Mean nearest-neighbour distance and density of crystals of space group P-3m1 that contain oxygen

We use LAMMPS 22 Jul 2025 with rigid-ion Morse to calculate the mean nearest-neighbour distance and density of 12 crystals of space group P-3m1 that contain oxygen. The table shows the results. We obtain the mean atomic mass from the formula, not from the calculations. The calculations leave open whether each crystal can be made. Some of them are known only on paper.

```
crystal       mean nearest-neighbour distance (Å)  mean atomic mass (u)  density (g/cm³)
ScAl3O6                                    1.8893                    22            3.864
ZnCu2SnO4                                  1.8942                    47            5.898
BaSr2MgGe2O8                               1.9183                    44            5.013
Li2ZnO2                                    1.9882                    22            4.331
MgZnO2                                     2.1001                    30            5.439
CoNi2O3                                    2.1011                    37            6.672
Ba2SrTi3O9                                 2.1492                    43            5.719
Ba2SrZrTi2O9                               2.1595                    46            5.814
BaSr2TiSn2O9                               2.1661                    49            6.227
Ba2CaSn3O9                                 2.2099                    54            6.592
Ba3ZrSn2O9                                 2.2370                    59            6.859
BaSr2O3                                    2.6102                    60            5.486
```

Crystals with a higher mean atomic mass tend to have a larger mean nearest-neighbour distance as well. Compared with CoNi2O3, ZnCu2SnO4 goes against the trend. It has a higher mean atomic mass, 47 u instead of 37 u, and still its mean nearest-neighbour distance of 1.8942 Å is smaller than the 2.1011 Å of CoNi2O3.